The following table covers 10 point defects in crystals that contain germanium. It shows their calculated maximum atomic spin moment and outward shift of the neighbours, obtained with PBE in VASP 6.6.1.

\begin{tabular}{lrrrr}
\hline
crystal & crystal structure & defect & max. spin moment of an atom (μB) & mean outward shift of neighbours (Å) \\
\hline
Si3Ge3N8 & P-6 & N vacancy (next to 3 Si), cell of 27 atoms & 0.1 & -0.07 \\
ZrHfGe2O8 & I-4 & Ge vacancy (site 1 of 2), cell of 23 atoms & 0.6 & 0.18 \\
GeFe2O4 & spinel & Ge vacancy, cell of 27 atoms & 3.8 & 0.25 \\
ZnCdGe2O6 & R3 & Ge vacancy (site 1 of 2), cell of 39 atoms & 0.4 & 0.37 \\
Si2GeN4 & I-42d & N vacancy, cell of 27 atoms & 0.2 & -0.06 \\
LiGeBO4 & I-4 & Li-on-Ge antisite, cell of 35 atoms & 0.5 & 0.15 \\
GeSnO4 & Pmn2\_1 & Sn vacancy, cell of 23 atoms & 0.6 & 0.08 \\
Ru4Si3Ge & R3 & Ru-on-Ge antisite, cell of 32 atoms & 0.0 & -0.03 \\
Si4Ge3Sn & Pm & Ge vacancy (site 1 of 3), +0.75\% biaxial strain in the (100) plane, cell of 31 atoms & 0.0 & -0.48 \\
Ge3N4 & I-43d & N vacancy, cell of 27 atoms & 0.1 & -0.08 \\
\hline
\end{tabular}

The largest outward shift of the neighbours in this set belongs to the Ge vacancy in ZnCdGe2O6, and the smallest outward shift of the neighbours belongs to the Ge vacancy in Si4Ge3Sn. Their values are 0.37 Å and −0.48 Å. For most crystals here, the outward shift of the neighbours and the maximum atomic spin moment change in the same direction. A larger outward shift of the neighbours usually comes with a larger maximum atomic spin moment.

The tendency does not hold everywhere. Take the Ge vacancy in ZnCdGe2O6 and the Sn vacancy in GeSnO4. The outward shift of the neighbours of the Ge vacancy in ZnCdGe2O6 is 0.37 Å and that of the Sn vacancy in GeSnO4 is 0.08 Å, so the Ge vacancy in ZnCdGe2O6 has the larger outward shift of the neighbours. Even so, the maximum atomic spin moment of the Ge vacancy in ZnCdGe2O6 is smaller than that of the Sn vacancy in GeSnO4, 0.4 μB compared with 0.6 μB. The 5 crystals that contain oxygen have a mean outward shift of the neighbours of 0.21 Å. For the rest, the mean is −0.14 Å.